## Density and volume per atom across crystals of space group Pm

We now look at 18 crystals of space group Pm. Their density and volume per atom, as given below, come from MACE-MPA-0 calculations carried out in MACE. The mean atomic mass follows from the formula and does not depend on the calculations.

```
crystal,density (g/cm³),volume per atom (Å³),mean atomic mass (u)
ZrHf3Si4,8.939,17.2,92.38
Zr7NiSi8,5.557,17.2,57.62
Pb2TeSe,7.849,32.8,155.24
Si3Ge4Sn,4.375,23.4,61.69
Al4Ga4P3N5,4.006,14.2,34.36
Ti2PtIrSi4,8.668,14.3,74.42
Sn3P2N2,5.125,20.6,63.73
TiSn2Pb3O9,8.360,13.9,70.06
WSiO5,4.914,14.1,41.70
TiNiSiGe,5.999,14.3,51.82
HfTa3Si3Ge,11.460,15.9,109.78
Zr3CoRuWSi3,8.145,15.9,77.97
NiPdPt2Si4,9.650,14.4,83.45
Ti3Nb2Cr3N8,6.563,9.4,37.34
TaVO5,5.601,13.2,44.56
TaNb2PO10,4.825,13.7,39.84
BeSiCO,2.873,9.4,16.28
NiPtRu2Si4,8.551,13.8,71.03
```

Crystals with a higher mean atomic mass mostly have a larger volume per atom as well, although this is a tendency rather than a strict rule. Compare NiPdPt2Si4 with Si3Ge4Sn. Although the mean atomic mass of NiPdPt2Si4 (83.45 u) is higher than that of Si3Ge4Sn (61.69 u), the volume per atom of NiPdPt2Si4 (14.4 Å³) is smaller than that of Si3Ge4Sn (23.4 Å³).